Using the unnamed code with r2SCAN, the density of states near the Fermi level and volume per atom were calculated for each of 10 crystals that contain carbon, and the table records the results.

\begin{tabular}{lrrr}
\hline
crystal & structure & DOS within 0.2 eV of the Fermi level (states/eV per atom) & volume per atom (Å³) \\
\hline
Zr3HfCN3 & Pm-3m & 0.28 & 12.18 \\
TiTa3C4 & I4/mmm & 0.29 & 10.88 \\
TiNbInC & P6\_3mc & 0.32 & 15.31 \\
Hf2VCN2 & P3m1 & 0.36 & 10.93 \\
Nb2CN & P4/mmm & 0.41 & 10.98 \\
NbV5C3 & P31m & 0.42 & 11.36 \\
WGeC2 & P-4m2 & 0.47 & 12.80 \\
AlWAsC & P3m1 & 0.53 & 16.01 \\
Ba3C & P6\_3/mcm & 0.78 & 48.67 \\
ZrNb2C & P6\_3/mmc & 0.94 & 16.40 \\
\hline
\end{tabular}

In this set, the density of states near the Fermi level ranged from 0.28 states/eV per atom for Zr3HfCN3 to 0.94 states/eV per atom for ZrNb2C. The table showed a tendency for the volume per atom to be larger in crystals whose density of states near the Fermi level was higher. For Hf2VCN2 compared with Zr3HfCN3, the tendency was reversed. The density of states near the Fermi level was 0.36 states/eV per atom against 0.28 states/eV per atom, while the volume per atom was 10.93 Å³ against 12.18 Å³, so Hf2VCN2 had the higher density of states near the Fermi level and still the smaller volume per atom.